Maximum shift of a host atom and defect formation energy of point defects in crystals that contain niobium

Listed are 19 point defects in crystals that contain niobium with their maximum shift of a host atom and defect formation energy, as calculated with PET-OMat-S in UPET 0.3.1.

```
crystal      crystal structure                                                                      defect  max. shift of a host atom (Å)  defect formation energy (eV)
TiNbAl6                   C2/m                                            H interstitial, cell of 25 atoms                          0.082                         0.316
NbS                  NiAs type                                            C interstitial, cell of 37 atoms                          0.652                         3.069
NbW2CN2                  P-6m2                                          W-on-Nb antisite, cell of 24 atoms                          0.038                         1.842
Zr2Nb3SiCN3                 Cm                                  Nb vacancy (5-fold site), cell of 29 atoms                          0.232                         1.331
HfTi2NbN4                 P3m1                                                Hf vacancy, cell of 31 atoms                          0.066                         2.717
Nb3Al                    Pm-3n                                                Nb vacancy, cell of 31 atoms                          0.061                         2.087
NbWSi4                    Cmmm                                          Nb-on-W antisite, cell of 36 atoms                          0.034                        -0.224
NbP                     I4_1md                                          P-on-Nb antisite, cell of 36 atoms                          0.063                         1.438
Li2TaNbO6                   R3                                         Nb-on-Ta antisite, cell of 40 atoms                          0.027                         1.143
Ta6NbCu2Ru5                 Pm                           Cu-on-Ru antisite (site 5 of 5), cell of 28 atoms                          0.048                         1.165
TaNbC2                    R-3m                                         Ta-on-Nb antisite, cell of 32 atoms                          0.023                        -0.251
Nb4WMo5                 P4/mmm                                          Nb-on-W antisite, cell of 40 atoms                          0.018                        -0.117
TiNbAl2Ru4                R-3m                  Ru vacancy (next to 4 Al, 3 Nb and 1 Ti), cell of 31 atoms                          0.065                         2.293
Ti2NbAl12Mo               Pmmm                                         Al-on-Ti antisite, cell of 32 atoms                          0.064                         2.556
Nb5C2N3                     Cm                                            C interstitial, cell of 31 atoms                          0.211                         2.946
NbCo2              cubic Laves                                         Nb-on-Co antisite, cell of 24 atoms                          0.110                         1.392
NbSiC2                  P6_3mc                                            H interstitial, cell of 33 atoms                          0.040                        -0.217
NbC                zinc blende                                            H interstitial, cell of 33 atoms                          0.057                         0.072
TaNbN2                   P-3m1  B interstitial, +1.2% biaxial strain in the (0001) plane, cell of 33 atoms                          1.529                         3.950
```

The largest maximum shift of a host atom is found for the B interstitial in TaNbN2 and the smallest maximum shift of a host atom for the Nb-on-W antisite in Nb4WMo5, at 1.529 Å and 0.018 Å. The maximum shift of a host atom and the defect formation energy largely follow each other: a larger maximum shift of a host atom usually comes with a higher defect formation energy. One exception is the H interstitial in TiNbAl6 compared with the W-on-Nb antisite in NbW2CN2: its maximum shift of a host atom is larger (0.082 Å against 0.038 Å), but its defect formation energy is lower (0.316 eV against 1.842 eV). The maximum shift of a host atom is larger for the Nb vacancy in Zr2Nb3SiCN3 (0.232 Å) than for the Al-on-Ti antisite in Ti2NbAl12Mo (0.064 Å), but the defect formation energy is lower for the Nb vacancy in Zr2Nb3SiCN3 (1.331 eV) than for the Al-on-Ti antisite in Ti2NbAl12Mo (2.556 eV), so this pair is another exception. Of the crystals listed, 5 contain nitrogen. Their mean maximum shift of a host atom is 0.415 Å, compared with 0.096 Å for the others. The defects are neutral, and their energies are for atoms exchanged with the pure elements.